### Crystals of space group I-42d that contain selenium, density, formation energy and lattice parameter c from calculation

Calculations with HSE06 in VASP 6.6.1 give the density, formation energy and lattice parameter c of the 12 crystals of space group I-42d that contain selenium shown in the table.

\begin{tabular}{lrrr}
\hline
crystal & density (g/cm³) & formation energy (eV/atom) & c (Å) \\
\hline
Al2GeSe & 3.6 & -0.43 & 11.586 \\
NaGaSe2 & 3.9 & -0.99 & 9.829 \\
MgZnSe2 & 4.2 & -1.13 & 11.604 \\
Ga2SiSe & 4.4 & -0.31 & 11.488 \\
AlCuSe2 & 4.7 & -0.82 & 11.039 \\
ZnBeSe2 & 4.9 & -0.89 & 10.708 \\
AlAgSe2 & 4.9 & -0.78 & 10.973 \\
Ga2GeSe & 5.0 & -0.35 & 11.633 \\
InAgSe2 & 5.6 & -0.56 & 11.897 \\
InCuSe2 & 5.6 & -0.60 & 11.721 \\
CuBSe2 & 5.7 & -0.25 & 9.578 \\
AlAuSe2 & 6.6 & -0.61 & 11.172 \\
\hline
\end{tabular}

The lattice parameter c ranges from 9.578 Å for CuBSe2 to 11.897 Å for InAgSe2. No consistent connection between formation energy and lattice parameter c appears in the table. Along AlCuSe2 11.039 Å, AlAgSe2 10.973 Å, AlAuSe2 11.172 Å, with one element descending its group, the lattice parameter c shows no uniform trend.